### Table of median optical transition energy, volume per atom and band gap for crystals of space group I-4

The data set covers 14 crystals of space group I-4. For each of them the table gives the median optical transition energy, volume per atom and band gap, calculated with r2SCAN in VASP 6.6.1.

| crystal | median optical transition energy (eV) | volume per atom (Å³) | band gap (eV) |
|---|---|---|---|
| GeCO4 | 12.1 | 11.0 | 5.345 |
| TiGeO4 | 8.2 | 20.5 | 4.578 |
| Na2AlBS4 | 7.2 | 19.4 | 4.170 |
| Li2AlGaSe4 | 6.4 | 23.2 | 3.155 |
| Zn4SiGeO8 | 10.9 | 11.7 | 2.928 |
| NaAlAgBS4 | 6.8 | 19.2 | 2.750 |
| AlAg2BS4 | 6.5 | 18.6 | 2.555 |
| Sc2CuAgS4 | 4.5 | 22.4 | 1.534 |
| MgBeGe2P4 | 4.8 | 19.7 | 1.489 |
| ZnCu2GeS4 | 5.1 | 18.5 | 1.034 |
| MgAg2GeSe4 | 4.8 | 25.8 | 0.969 |
| MgAg2SnSe4 | 4.6 | 27.4 | 0.739 |
| ZnCuAgSiSe4 | 4.9 | 22.6 | 0.715 |
| CdCu2SiTe4 | 3.5 | 28.1 | 0.690 |

The median optical transition energy is highest for GeCO4, at 12.1 eV, and lowest for CdCu2SiTe4, at 3.5 eV. I see a tendency for crystals with a larger band gap to have a higher median optical transition energy too, with some exceptions. This does not hold for Sc2CuAgS4 and ZnCuAgSiSe4: Sc2CuAgS4 has the larger band gap of the two, 1.534 eV against 0.715 eV, and still the lower median optical transition energy, 4.5 eV against 4.9 eV. The mean median optical transition energy comes to 10.4 eV over the 3 crystals that contain oxygen, and to 5.4 eV over all others.